# Results for films with (110) faces, mean nearest-neighbour distance and surface energy

The table lists the mean nearest-neighbour distance and surface energy of 8 films with (110) faces. All values were calculated with PBEsol in VASP 6.6.1.

| crystal | crystal structure | film | mean nearest-neighbour distance (Å) | surface energy (J/m²) |
|---|---|---|---|---|
| NiCu3Ru(110) | I4mm | 3.6 Å | 2.3910 | 2.178 |
| Cu(110) | fcc | 7.6 Å | 2.4580 | 1.914 |
| ZrHfNbN3(110) | I4mm | 6.7 Å | 2.1586 | 1.659 |
| YZnPt(110) | I4mm | 12.4 Å | 2.7253 | 0.963 |
| SrPdPtAs2(110) | P4/nmm | 4.4 Å | 2.5907 | 0.798 |
| ZrSnS4(110) | Imma | 5.1 Å | 2.3999 | 0.411 |
| PbTe(110) | rock salt | 9.1 Å | 3.0402 | 0.323 |
| RbK2Cl3(110) | I4/mmm | 6.3 Å | 3.1065 | 0.119 |

The surface energy ranges from 0.119 J/m² for RbK2Cl3(110) to 2.178 J/m² for NiCu3Ru(110). When the crystals are compared, a larger mean nearest-neighbour distance is usually matched by a lower surface energy.

One exception is YZnPt(110) compared with ZrSnS4(110): YZnPt(110) has the larger mean nearest-neighbour distance of the two (2.7253 Å against 2.3999 Å), yet its surface energy is higher (0.963 J/m² against 0.411 J/m²). The mean nearest-neighbour distance is almost equal for NiCu3Ru(110) (2.3910 Å) and ZrSnS4(110) (2.3999 Å). The surface energy, however, is 2.178 J/m² for NiCu3Ru(110) and 0.411 J/m² for ZrSnS4(110).